**Calculated Fermi velocity and lattice parameter a for crystals of the NiAs type**

The table below lists the Fermi velocity and lattice parameter a of 7 crystals of the NiAs type, all calculated with PBE in CP2K 2026.2.

```
crystal,mean Fermi velocity (×10⁵ m/s),a (Å)
AlAs,6.90,3.7967
GaAs,7.98,3.7836
PtSi,8.56,3.7399
AlP,5.97,3.6046
NbP,3.67,3.4476
WC,4.06,2.9088
FeSi,3.71,2.7559
```

The lattice parameter a runs from 2.7559 Å for FeSi up to 3.7967 Å for AlAs. There is a rough trend. A higher Fermi velocity usually comes with a larger lattice parameter a. Compare PtSi and AlAs: PtSi has a Fermi velocity of 8.56 ×10⁵ m/s and AlAs one of 6.90 ×10⁵ m/s, so PtSi has the higher Fermi velocity. Its lattice parameter a is smaller, though: 3.7399 Å for PtSi, 3.7967 Å for AlAs.